I ran HSE06 calculations in VASP 6.6.1 for 6 crystals with the rock-salt structure, and the table gives the effective hole mass, lattice parameter a and effective electron mass that came out of them.

```
crystal	hole mass (mₑ)	a (Å)	electron mass (mₑ)
SrO	0.8	5.1659	0.502
PbSe	0.1	6.1711	0.147
CaO	0.8	4.8079	0.543
PbTe	0.1	6.5143	0.143
AlN	0.6	4.0309	0.379
BaO	1.0	5.5299	0.493
```

The mean effective hole mass is 0.9 mₑ for the 3 crystals that contain oxygen and 0.3 mₑ for all other crystals here. On the whole, the effective electron mass is larger where the effective hole mass is larger, though not in every case. Compare BaO with CaO. Although BaO has the larger effective hole mass, 1.0 mₑ against 0.8 mₑ, its effective electron mass of 0.493 mₑ is smaller than that of CaO, 0.543 mₑ.